# Computed band gaps for crystals of space group Amm2

The table below lists the band gaps of 9 crystals of space group Amm2, as calculated with PBE in Quantum ESPRESSO 7.5. The structures used here had previously been relaxed with PBEsol. The mean atomic mass did not come from the calculations. It was obtained directly from the formula of each crystal.

```
crystal	band gap (eV)	mean atomic mass (u)
ZrMoSi3Ge	0.0	57.3
TiPN3	0.6	24.2
Mg3CdH6F2	2.8	19.1
RuPbSeO3	0.0	72.5
SnPN3	1.4	38.3
W3MoO12	0.4	52.5
SrTiO3	2.0	36.7
Ba2Sr2RhIrO8	0.0	62.4
WMoO5	0.0	51.4
```

- On the whole, where the mean atomic mass was higher, the band gap was smaller.
- Compared with TiPN3, SnPN3 had a higher mean atomic mass, 38.3 u against 24.2 u, and yet a larger band gap, 1.4 eV against 0.6 eV, contrary to the tendency.
- For the 3 crystals in the table that contain molybdenum, the band gap averaged 0.1 eV. The remaining crystals averaged 1.1 eV.